Density of states near the Fermi level, work function and maximum atomic spin moment of films with (001) faces

For 9 films with (001) faces, we calculated the density of states near the Fermi level, work function and maximum atomic spin moment with PW91 as implemented in SIESTA. All structures were first relaxed with PBEsol, a method other than the one used here.

| crystal | crystal structure | film | DOS within 0.2 eV of the Fermi level (states/eV per atom) | work function (eV) | max. spin moment of an atom (μB) |
|---|---|---|---|---|---|
| MnO(001) | – | 11 Å, Mn at the surface | 0.311 | 2.8 | 4.5 |
| Mg2Mn3O5(001) | – | 11 Å, Mg at the surface | 0.259 | 2.1 | 4.4 |
| Y4CrNi3(001) | – | 11 Å, Cr at the surface | 0.889 | 2.6 | 4.2 |
| Mn3Fe2O5(001) | – | 11 Å, Fe at the surface | 0.784 | 3.3 | 4.2 |
| Mn3Co2O5(001) | – | 11 Å, Co at the surface | 0.615 | 3.8 | 4.1 |
| FeB(001) | Pnma | 9.9 Å | 0.659 | 4.6 | 2.2 |
| FeGe(001) | P2_13 | 6.9 Å | 0.787 | 4.3 | 2.1 |
| Co(001) | fcc | 15.6 Å | 1.121 | 4.3 | 1.8 |
| Ni2Cu3(001) | C2/m | 15.9 Å | 0.879 | 4.5 | 0.3 |

Across the table, the maximum atomic spin moment spans from 0.3 μB for Ni2Cu3(001) up to 4.5 μB for MnO(001). Crystals with a larger maximum atomic spin moment tend to have a smaller work function. FeB(001) and Co(001) run against this tendency. FeB(001) has the larger maximum atomic spin moment of the two (2.2 μB against 1.8 μB), yet its work function is larger (4.6 eV against 4.3 eV). For the 4 crystals that contain oxygen, the mean maximum atomic spin moment is 4.3 μB. The remaining crystals average 2.1 μB.